Using UPET at the PET-MAD-S 1.6 level, we obtain the Debye temperature, mean nearest-neighbour distance and longitudinal speed of sound for 13 crystals that contain germanium. The table below summarizes them. Unlike the other columns, the mean atomic mass requires no calculation, since the formula determines it.

```json
[
  {"crystal": "Si4GeC3 (P-43m)", "elastic Debye temperature (K)": 842.7, "mean atomic mass (u)": 27.6, "mean nearest-neighbour distance (Å)": 1.99, "longitudinal speed of sound (km/s)": 9.62},
  {"crystal": "Mg4SiGe3N8 (P1)", "elastic Debye temperature (K)": 712.6, "mean atomic mass (u)": 28.5, "mean nearest-neighbour distance (Å)": 1.87, "longitudinal speed of sound (km/s)": 8.41},
  {"crystal": "Zn4Si3GeN8 (P1)", "elastic Debye temperature (K)": 634.4, "mean atomic mass (u)": 33.2, "mean nearest-neighbour distance (Å)": 1.82, "longitudinal speed of sound (km/s)": 7.76},
  {"crystal": "Zn4SiGe3N8 (P1)", "elastic Debye temperature (K)": 569.3, "mean atomic mass (u)": 38.7, "mean nearest-neighbour distance (Å)": 1.86, "longitudinal speed of sound (km/s)": 7.14},
  {"crystal": "Si5Ge2SnC4 (Pm)", "elastic Debye temperature (K)": 543.7, "mean atomic mass (u)": 37.7, "mean nearest-neighbour distance (Å)": 1.97, "longitudinal speed of sound (km/s)": 6.98},
  {"crystal": "Si21Ge2Sn (Cmm2)", "elastic Debye temperature (K)": 467.5, "mean atomic mass (u)": 35.6, "mean nearest-neighbour distance (Å)": 2.36, "longitudinal speed of sound (km/s)": 7.05},
  {"crystal": "Si3Ge2PbC2 (Cmm2)", "elastic Debye temperature (K)": 379.9, "mean atomic mass (u)": 57.6, "mean nearest-neighbour distance (Å)": 2.11, "longitudinal speed of sound (km/s)": 5.31},
  {"crystal": "Li2La2Si2Ge (Cmc2_1)", "elastic Debye temperature (K)": 347.6, "mean atomic mass (u)": 60.1, "mean nearest-neighbour distance (Å)": 2.73, "longitudinal speed of sound (km/s)": 4.94},
  {"crystal": "Ge7C (Amm2)", "elastic Debye temperature (K)": 340.6, "mean atomic mass (u)": 65.1, "mean nearest-neighbour distance (Å)": 2.24, "longitudinal speed of sound (km/s)": 4.95},
  {"crystal": "Si2Ge9C5 (Pm)", "elastic Debye temperature (K)": 334.8, "mean atomic mass (u)": 48.1, "mean nearest-neighbour distance (Å)": 1.97, "longitudinal speed of sound (km/s)": 5.01},
  {"crystal": "Ge4TeS3 (Pm-3m)", "elastic Debye temperature (K)": 310.1, "mean atomic mass (u)": 64.3, "mean nearest-neighbour distance (Å)": 2.80, "longitudinal speed of sound (km/s)": 4.63},
  {"crystal": "ZnCu2GeSe4 (Ama2)", "elastic Debye temperature (K)": 264.4, "mean atomic mass (u)": 72.6, "mean nearest-neighbour distance (Å)": 2.40, "longitudinal speed of sound (km/s)": 4.23},
  {"crystal": "TlGeI3 (Cmcm)", "elastic Debye temperature (K)": 127.3, "mean atomic mass (u)": 131.5, "mean nearest-neighbour distance (Å)": 3.11, "longitudinal speed of sound (km/s)": 2.34}
]
```

Among these crystals, Si4GeC3 has the highest Debye temperature, 842.7 K, and TlGeI3 the lowest, 127.3 K. Crystals with a higher Debye temperature mostly have a higher longitudinal speed of sound as well. Li2La2Si2Ge and Si2Ge9C5 depart from the trend. With a Debye temperature of 347.6 K, Li2La2Si2Ge exceeds Si2Ge9C5 (334.8 K), yet the longitudinal speed of sound of Li2La2Si2Ge, 4.94 km/s, is lower than that of Si2Ge9C5, 5.01 km/s. Averaged over the 9 crystals that contain silicon, the Debye temperature is 536.9 K. For the rest of the table it is 260.6 K.